For 11 crystals that contain cobalt, the c-axis product of resistivity and mean free path, Drude plasma energy and net spin moment per atom were calculated with PBE, using VASP 6.6.1, and are given below. The mean atomic mass in the table was not a result of the calculations but followed from the formula.

| crystal | structure | c-axis product of resistivity and mean free path (×10⁻¹⁶ Ω m²) | mean atomic mass (u) | Drude plasma energy (eV) | net moment per atom (μB) |
|---|---|---|---|---|---|
| Al2CoIr | P4/mmm | 25.558 | 76 | 4.056 | 0.06 |
| InCo2Sb | P-6m2 | 14.041 | 89 | 5.368 | 0.41 |
| AlCoNi | P3m1 | 12.505 | 48 | 4.455 | 0.46 |
| Mn2CoPd | P-6m2 | 12.188 | 69 | 4.835 | 2.31 |
| TiCoRuW | P4mm | 12.106 | 98 | 4.582 | 0.20 |
| MnCo2Ni | P4mm | 11.462 | 58 | 4.448 | 0.99 |
| FeCo2Ni | P4mm | 10.556 | 58 | 6.079 | 1.63 |
| CoRh | P3m1 | 10.399 | 81 | 5.634 | 0.91 |
| CoCuRu | I4mm | 9.751 | 75 | 5.160 | 0.17 |
| CoIr | P-3m1 | 8.628 | 126 | 6.693 | 0.87 |
| Al4Co | R-3m | 7.260 | 33 | 7.147 | 0.12 |

- In most cases, a larger c-axis product of resistivity and mean free path went with a lower Drude plasma energy.
- InCo2Sb and MnCo2Ni went against this. With a c-axis product of resistivity and mean free path of 14.041 ×10⁻¹⁶ Ω m², InCo2Sb exceeded MnCo2Ni, at 11.462 ×10⁻¹⁶ Ω m², yet the Drude plasma energy of InCo2Sb was 5.368 eV and thus higher than the 4.448 eV of MnCo2Ni.
- The highest Drude plasma energy in the table, 7.147 eV, was found for Al4Co. The lowest, 4.056 eV, was found for Al2CoIr.